Calculated outward shift of the neighbours, maximum shift of a host atom and defect formation energy of point defects in crystals that contain lead

What follows is a set of 8 point defects in crystals that contain lead, with the outward shift of the neighbours, maximum shift of a host atom and defect formation energy of each worked out by calculation with PBE in VASP.

<table>
<tr><th>crystal</th><th>crystal structure</th><th>defect</th><th>mean outward shift of neighbours (Å)</th><th>max. shift of a host atom (Å)</th><th>defect formation energy (eV)</th></tr>
<tr><td>Pd2PbAs2</td><td>P4/nmm</td><td>Pb vacancy, cell of 29 atoms</td><td>-0.02</td><td>0.10</td><td>0.8</td></tr>
<tr><td>ZrTi2Pb3O9</td><td>Pmm2</td><td>Zr-on-Pb antisite (site 1 of 2), cell of 30 atoms</td><td>-0.16</td><td>0.75</td><td>-2.2</td></tr>
<tr><td>Ag5Pb2O6</td><td>P-31m</td><td>O vacancy, cell of 25 atoms</td><td>-0.09</td><td>0.40</td><td>1.8</td></tr>
<tr><td>SnPb3S4</td><td>P4/mmm</td><td>S-on-Sn antisite, cell of 32 atoms</td><td>0.28</td><td>0.34</td><td>3.0</td></tr>
<tr><td>ZrHfPb2O6</td><td>R3m</td><td>Pb vacancy (site 2 of 2), cell of 29 atoms</td><td>0.16</td><td>0.16</td><td>4.6</td></tr>
<tr><td>Pb2TeSe</td><td>R-3m</td><td>Te-on-Pb antisite (next to 3 Se and 3 Te), cell of 32 atoms</td><td>-0.03</td><td>0.31</td><td>1.9</td></tr>
<tr><td>GaPb3</td><td>P6_3/mmc</td><td>Pb-on-Ga antisite, cell of 24 atoms</td><td>0.05</td><td>0.06</td><td>-0.2</td></tr>
<tr><td>PbS</td><td>I4/mmm</td><td>Pb vacancy, +2.25% biaxial strain in the (001) plane, cell of 31 atoms</td><td>0.11</td><td>0.14</td><td>2.6</td></tr>
</table>

On the whole, crystals with a larger outward shift of the neighbours also have a higher defect formation energy, though the rule is not strict. The comparison of the Pb-on-Ga antisite in GaPb3 with the O vacancy in Ag5Pb2O6 goes against the trend. With 0.05 Å to -0.09 Å, the Pb-on-Ga antisite in GaPb3 has the larger outward shift of the neighbours, but with -0.2 eV to 1.8 eV, its defect formation energy is the lower of the two.